# Band gap, surface energy and mean nearest-neighbour distance of films that contain indium

Each row is one of 9 films that contain indium. The columns give the band gap, surface energy and mean nearest-neighbour distance. These are calculated values (r2SCAN, the unnamed code).

```
crystal             crystal structure    film  band gap (eV)  surface energy (J/m²)  mean nearest-neighbour distance (Å)
In2Ag(101)                     I4/mcm   6.7 Å           0.00                    0.6                                 2.84
AlGa2In2Sb5(11-20)                R3m   9.0 Å           0.96                    0.5                                 2.70
InTlS2(100)                    I4/mcm  15.5 Å           1.39                    0.2                                 2.70
GaInBiAs(11-20)                   R3m  13.2 Å           0.48                    0.5                                 2.57
YInN2(110)                     P4/mmm   9.5 Å           0.00                    1.0                                 2.33
In2BAs3(100)                     Imm2   3.9 Å           1.51                    0.4                                 2.21
InAg2BS4(100)                     I-4   5.5 Å           1.31                    0.5                                 2.13
ScInO3(11-20)                     R3c  10.8 Å           2.60                    1.6                                 2.05
ZnAlInO4(11-20)                   R3m   6.6 Å           2.37                    1.3                                 1.90
```

Compare the band gap and mean nearest-neighbour distance columns. Mostly, where the band gap is larger, the mean nearest-neighbour distance is smaller. Take AlGa2In2Sb5(11-20) and YInN2(110). The band gap of AlGa2In2Sb5(11-20) is larger (0.96 eV vs. 0.00 eV), but its mean nearest-neighbour distance is larger (2.70 Å vs. 2.33 Å). This goes against the trend.